Density of states near the Fermi level, density, mean nearest-neighbour distance and formation energy of crystals of space group P-4m2 that contain antimony

We ran PBE calculations in GPAW for 6 crystals of space group P-4m2 that contain antimony. The table shows the resulting density of states near the Fermi level, density, mean nearest-neighbour distance and formation energy.

```
crystal    DOS within 0.2 eV of the Fermi level (states/eV per atom)  density (g/cm³)  mean nearest-neighbour distance (Å)  formation energy (eV/atom)
LiHgSnSb2                                                       0.29              6.0                                2.948                      −0.092
B2SbN                                                           0.36              5.4                                1.875                       0.664
LiAgSnSb2                                                       0.17              5.6                                2.832                      −0.153
LiInSnSb2                                                       0.42              4.7                                2.989                      −0.050
InAuSb2                                                         0.52              7.0                                2.739                       0.024
AlSbAs2                                                         0.35              4.3                                2.579                       0.022
```

Compare the formation energy and mean nearest-neighbour distance columns. Mostly, where the formation energy is higher, the mean nearest-neighbour distance is smaller. Compare LiInSnSb2 (formation energy −0.050 eV/atom, mean nearest-neighbour distance 2.989 Å) with LiAgSnSb2 (formation energy −0.153 eV/atom, mean nearest-neighbour distance 2.832 Å). LiInSnSb2 has the higher formation energy, yet the larger mean nearest-neighbour distance. The mean nearest-neighbour distance is largest for LiInSnSb2 (2.989 Å) and smallest for B2SbN (1.875 Å).